### A table of refractive index at 589 nm with excitons, energy of the first bright exciton and exciton binding energy for crystals of three elements

Below are the refractive index at 589 nm with excitons, energy of the first bright exciton and exciton binding energy of 7 crystals of three elements, obtained from HSE06+BSE calculations in VASP 6.6.1. The calculations rest on structures relaxed earlier with r2SCAN. The column of mean atomic mass is fixed by the composition and does not depend on the calculations.

| crystal | structure | refractive index at 589 nm, with excitons | first bright exciton (eV) | mean atomic mass (u) | binding energy of the lowest direct exciton (eV) |
|---|---|---|---|---|---|
| KIO3 | P6_3 | 1.682 | 3.27 | 42.8 | 3.2 |
| NaIO3 | P6_3 | 1.864 | 3.62 | 39.6 | 2.1 |
| LiTaO3 | cubic perovskite | 2.290 | 4.23 | 47.2 | 0.4 |
| LiIO3 | P6_3 | 2.038 | 4.26 | 36.4 | 1.2 |
| Ca3MgO4 | Pmmm | 1.919 | 5.06 | 26.1 | 0.6 |
| ZrHf3O8 | P1 | 2.276 | 5.45 | 62.9 | 0.6 |
| LiAlO2 | I-42d | 1.704 | 6.23 | 16.5 | 0.9 |

The exciton binding energy ranges from 0.4 eV for LiTaO3 to 3.2 eV for KIO3. Ordered by refractive index at 589 nm with excitons, the crystals fall roughly into the reverse order of exciton binding energy. Compared with LiAlO2, NaIO3 has a higher refractive index at 589 nm with excitons (1.864 against 1.704) but a larger exciton binding energy (2.1 eV against 0.9 eV), contrary to the trend. Crystals that contain iodine, 3 in number, average 2.2 eV in exciton binding energy, while the remainder average 0.6 eV. With a refractive index at 589 nm with excitons of 1.682, KIO3 nearly matches LiAlO2 at 1.704, yet the exciton binding energy differs markedly, 3.2 eV against 0.9 eV.